### Crystals that contain potassium, volume per atom and density

This table holds calculated volume per atom and density for 19 crystals that contain potassium. The method was PBE, and the program was VASP. With PBE, volumes usually come out slightly too large and densities slightly too low.

<table>
<tr><th>crystal</th><th>structure</th><th>volume per atom (Å³)</th><th>density (g/cm³)</th></tr>
<tr><td>KBr</td><td>R3m</td><td>51.68</td><td>1.9</td></tr>
<tr><td>KI</td><td>Imm2</td><td>46.27</td><td>3.0</td></tr>
<tr><td>K2Br</td><td>I4/mmm</td><td>45.52</td><td>1.9</td></tr>
<tr><td>K3Os</td><td>Cu3Au type</td><td>35.28</td><td>3.6</td></tr>
<tr><td>KCl2</td><td>R-3m</td><td>31.60</td><td>1.9</td></tr>
<tr><td>KAs2</td><td>P4/mmm</td><td>28.11</td><td>3.7</td></tr>
<tr><td>KCd2P2</td><td>P-6m2</td><td>27.63</td><td>3.9</td></tr>
<tr><td>KMg6Si</td><td>Amm2</td><td>25.89</td><td>1.7</td></tr>
<tr><td>K3TaO3</td><td>P4mm</td><td>24.68</td><td>3.3</td></tr>
<tr><td>K2BaH3</td><td>P-3m1</td><td>23.79</td><td>2.5</td></tr>
<tr><td>KMgPd3</td><td>cubic perovskite</td><td>23.32</td><td>5.5</td></tr>
<tr><td>K3TaO3</td><td>Cmcm</td><td>23.21</td><td>3.5</td></tr>
<tr><td>KSi3</td><td>P4_2/mmc</td><td>22.99</td><td>2.2</td></tr>
<tr><td>KF</td><td>P1</td><td>20.14</td><td>2.4</td></tr>
<tr><td>KF</td><td>Cm</td><td>19.91</td><td>2.4</td></tr>
<tr><td>KF</td><td>R-3m</td><td>19.89</td><td>2.4</td></tr>
<tr><td>KF</td><td>Cmcm</td><td>19.33</td><td>2.5</td></tr>
<tr><td>KMgF3</td><td>P6_3/mmc</td><td>15.83</td><td>2.5</td></tr>
<tr><td>KNbO3</td><td>P4mm</td><td>13.41</td><td>4.5</td></tr>
</table>

Across these crystals, volume per atom and density appear unrelated. Density in g/cm³ is 1.6605 times the mean atomic mass in u divided by the volume per atom in Å³. For KMgPd3 and KSi3 the volumes per atom are nearly equal, 23.32 Å³ and 22.99 Å³, while the densities differ clearly, 5.5 g/cm³ and 2.2 g/cm³.